For each of 12 crystals of space group P-1 that contain phosphorus, the table shows the lattice parameter c and density. These are calculated values (MACE-MPA-0, MACE).

| crystal | c (Å) | density (g/cm³) |
|---|---|---|
| ZrHfCoP | 7.36 | 9.168 |
| ZnAgP2HO7 | 7.42 | 4.000 |
| NaZnP2HO7 | 6.83 | 3.207 |
| CoCuAs2P2 | 5.82 | 5.833 |
| In2PO5 | 7.03 | 5.364 |
| Zn2PHO5 | 6.62 | 3.933 |
| CoCuP4 | 5.65 | 4.703 |
| MnP4 | 5.85 | 4.145 |
| LiZnP2HO7 | 6.75 | 3.181 |
| RuP4 | 7.57 | 4.787 |
| Ca2MgP2H4O10 | 6.92 | 2.833 |
| SrFe2P4O14 | 8.05 | 3.356 |

In this set, the lattice parameter c and the density seem to vary independently of each other. The largest lattice parameter c belongs to SrFe2P4O14 (8.05 Å), the smallest lattice parameter c to CoCuP4 (5.65 Å).